# Point defects in crystals that contain indium: change in volume per atom and distance to the site's neighbours

Calculations with PBE+D3(BJ) in GPAW provided the change in volume per atom and distance to the site's neighbours for the 6 point defects in crystals that contain indium in the following table.

| crystal | crystal structure | defect | change in volume (%) | mean distance to neighbours (Å) |
|---|---|---|---|---|
| GaInSe2 | P-3m1 | 25% Fe, −1.2% biaxial strain in the (0001) plane | -5.5 | 2.2996 |
| In4TeSe2S | P3m1 | 12.5% P | -0.6 | 2.5213 |
| GaInSeS | P3m1 | Cl-doped, cell of 32 atoms | 0.5 | 2.7229 |
| TaInSe2S2 | Pm | Sn-doped, cell of 24 atoms | -1.2 | 2.6427 |
| Ga7InSe8 | Pm | 6.25% Cl | 0.0 | 2.7532 |
| In2SeS | P3m1 | 25% Bi | 1.5 | 2.9891 |

Among these crystals, the largest change in volume per atom belongs to In2SeS with 25% Bi, at 1.5 %, and the smallest to GaInSe2 with 25% Fe, at -5.5 %. Crystals with a larger distance to the site's neighbours mostly have a larger change in volume per atom as well. For Sn-doped TaInSe2S2 and In4TeSe2S with 12.5% P, the tendency is reversed. Although Sn-doped TaInSe2S2 has the larger distance to the site's neighbours (2.6427 Å against 2.5213 Å), its change in volume per atom of -1.2 % is smaller than that of In4TeSe2S with 12.5% P, -0.6 %.